# Density, shear modulus and elastic constant C11 for crystals that contain zinc

The density, shear modulus and elastic constant C11 given below for 8 crystals that contain zinc were obtained from AM05 calculations performed with VASP.

| crystal | density (g/cm³) | shear modulus (GPa) | C11 (GPa) |
|---|---|---|---|
| ZnS (wurtzite) | 4.2 | 34.6 | 124 |
| ZnS (zinc blende) | 4.2 | 35.2 | 104 |
| Zn2SeS (P-4m2) | 4.8 | 31.7 | 118 |
| ZnSe (zinc blende) | 5.3 | 29.3 | 87 |
| Zn3Te2Se (P3m1) | 5.6 | 25.4 | 90 |
| ZnO (zinc blende) | 5.7 | 40.5 | 167 |
| Zn3CdTe4 (P-43m) | 5.7 | 20.6 | 63 |
| ZnCu (CsCl type) | 8.7 | 38.6 | 142 |

The density neither rises nor falls consistently on going down the group in the series ZnO 5.7 g/cm³, ZnS (zinc blende) 4.2 g/cm³, ZnSe 5.3 g/cm³. Within this set, the elastic constant C11 shows no systematic dependence on the density. The mean density is 4.4 g/cm³ for the 3 crystals that contain sulfur and 6.2 g/cm³ for those that do not.